## Worked example: product of resistivity and mean free path, c-axis Drude plasma energy, density and formation energy of crystals that contain silver

Here we look at 10 crystals that contain silver. Their product of resistivity and mean free path, c-axis Drude plasma energy, density and formation energy were calculated with r2SCAN, using the unnamed plane-wave code, and are collected in the table.

| crystal | structure | resistivity × mean free path (×10⁻¹⁶ Ω m²) | c-axis Drude plasma energy (eV) | density (g/cm³) | formation energy (eV/atom) |
|---|---|---|---|---|---|
| Ti2CuAg | P3m1 | 26.068 | 1.85 | 6.9 | 0.097 |
| Al3CoAg | P3m1 | 16.697 | 3.59 | 5.4 | −0.242 |
| Cu2AgRu | P3m1 | 7.357 | 5.05 | 10.3 | 0.297 |
| Ta2AgRu | I4/mmm | 8.712 | 5.43 | 14.5 | 0.096 |
| Al3NiAg2 | P4/mmm | 15.206 | 5.45 | 6.7 | −0.220 |
| InAgAu2Sb | P3m1 | 12.618 | 5.60 | 10.9 | −0.046 |
| CaAg2Ge2 | I4/mmm | 15.785 | 6.21 | 6.5 | −0.321 |
| Cu2AgPt | P4mm | 9.336 | 6.60 | 12.9 | −0.025 |
| AgAu2Sn | P-6m2 | 9.673 | 7.33 | 11.9 | 0.004 |
| Ag2AuSn | P-6m2 | 9.620 | 7.34 | 11.3 | 0.103 |

Of the crystals in the table, Ti2CuAg has the largest product of resistivity and mean free path, 26.068 ×10⁻¹⁶ Ω m², and Cu2AgRu the smallest, 7.357 ×10⁻¹⁶ Ω m². If we order the crystals by density, the product of resistivity and mean free path mostly falls along the list. Check AgAu2Sn and Cu2AgRu for yourself. AgAu2Sn has the higher density (11.9 g/cm³, against 10.3 g/cm³ for Cu2AgRu), yet its product of resistivity and mean free path (9.673 ×10⁻¹⁶ Ω m²) is larger than that of Cu2AgRu (7.357 ×10⁻¹⁶ Ω m²). Likewise, Ti2CuAg and CaAg2Ge2 do not follow the tendency. For Ti2CuAg we find a density of 6.9 g/cm³ and a product of resistivity and mean free path of 26.068 ×10⁻¹⁶ Ω m², for CaAg2Ge2 a density of 6.5 g/cm³ and a product of resistivity and mean free path of 15.785 ×10⁻¹⁶ Ω m². So Ti2CuAg has the higher density, while its product of resistivity and mean free path is larger.